The work function and density of states near the Fermi level given here for 10 films that contain zirconium are results of LDA calculations run in VASP 6.6.1. The structures were not relaxed with the method used here but with PBEsol.

| crystal | crystal structure | film | work function (eV) | DOS within 0.2 eV of the Fermi level (states/eV per atom) |
|---|---|---|---|---|
| ZrCu2P2(0001) | P-3m1 | 6.1 Å | 4.64 | 0.2 |
| ZrTiSi4(010) | Amm2 | 3.6 Å | 4.52 | 1.0 |
| Zr3Al(111) | Cu3Au type | 5.0 Å | 4.18 | 2.0 |
| ZrSi(001) | Pnma | 10.6 Å | 4.11 | 0.7 |
| ZrHfSi2(010) | Pmc2_1 | 15.7 Å | 4.10 | 0.6 |
| ZrTiSi2(010) | Pmc2_1 | 15.4 Å | 3.98 | 0.6 |
| Zr3CN2(10-10) | P-3m1 | 11.3 Å | 3.76 | 0.3 |
| Zr2Si(101) | I4/mcm | 4.1 Å | 3.71 | 1.1 |
| ZrN(10-10) | – | 8 Å, Zr at the surface | 3.61 | 0.4 |
| Th3ZrNi4(100) | – | 14 Å, Zr at the surface | 3.39 | 1.1 |

The density of states near the Fermi level and the work function appear unrelated across these crystals. The values of density of states near the Fermi level span from 2.0 states/eV per atom for Zr3Al(111) down to 0.2 states/eV per atom for ZrCu2P2(0001).